# Density of states near the Fermi level and density of crystals of space group Pmm2: calculated values

Using CP2K with optB88-vdW, I calculated the density of states near the Fermi level and density of 6 crystals of space group Pmm2, and these are the values. Only the mean atomic mass is not a calculated quantity here, since it follows from the formula.

```
crystal,mean atomic mass (u),DOS within 0.2 eV of the Fermi level (states/eV per atom),density (g/cm³)
TaVS5,56.0,0.282,3.80
Ti2TaNbN4,53.2,0.410,8.65
Zr2TaNbN4,64.0,0.335,9.27
VWC2,64.7,0.761,10.77
TaWAs2,128.7,0.438,12.41
Hf2TaNbN4,85.9,0.298,12.76
```

Broadly, the mean atomic mass rises with the density across the table, though not in every case. An exception to this tendency: Ti2TaNbN4 has a density of 8.65 g/cm³, above the 3.80 g/cm³ of TaVS5, but its mean atomic mass (53.2 u) is lower than that of TaVS5 (56.0 u).

TaVS5 is less dense than Ti2TaNbN4 even though its atoms are heavier. The reason is that they take up more room, with a volume per atom of 24.47 Å³ against 10.21 Å³. Replacing one element by the next in its group, as in Ti2TaNbN4 8.65 g/cm³, Zr2TaNbN4 9.27 g/cm³, Hf2TaNbN4 12.76 g/cm³, raises the density at each step.